**Computed minimum direct gap, effective hole mass and effective electron mass of crystals of four elements**

The table below lists the minimum direct gap, effective hole mass and effective electron mass of 9 crystals of four elements, calculated with r2SCAN in Quantum ESPRESSO. These values refer to structures relaxed beforehand with PBE.

```
crystal	minimum direct gap (eV)	hole mass (mₑ)	electron mass (mₑ)
Mg2ZnCdO4 (Pm)	1.61	1.0	0.271
ScAl2BP4 (P3m1)	0.99	0.5	0.220
LaYSc2O6 (P-3m1)	3.75	1.6	0.955
ScAl2BN4 (P3m1)	2.74	1.1	0.832
SrMgZnN2 (P2/c)	1.41	0.4	0.170
Ba2SrTi3O9 (P4mm)	2.88	1.3	0.680
Cu3AgSO (R3m)	1.22	3.0	0.675
LaScB2O6 (R-3)	5.28	1.8	1.740
CaMgZnN2 (P2/c)	1.64	0.4	0.196
```

- Crystals with a larger effective electron mass tend to have a larger minimum direct gap as well, although the trend is not strict.
- This does not hold for Cu3AgSO and CaMgZnN2. Although the effective electron mass of Cu3AgSO is larger (0.675 mₑ compared with 0.196 mₑ), its minimum direct gap is smaller (1.22 eV compared with 1.64 eV).
- A comparison of ScAl2BP4 with SrMgZnN2 also runs against the trend. With 0.220 mₑ against 0.170 mₑ, ScAl2BP4 has the larger effective electron mass, but its minimum direct gap of 0.99 eV is smaller than that of SrMgZnN2, which is 1.41 eV.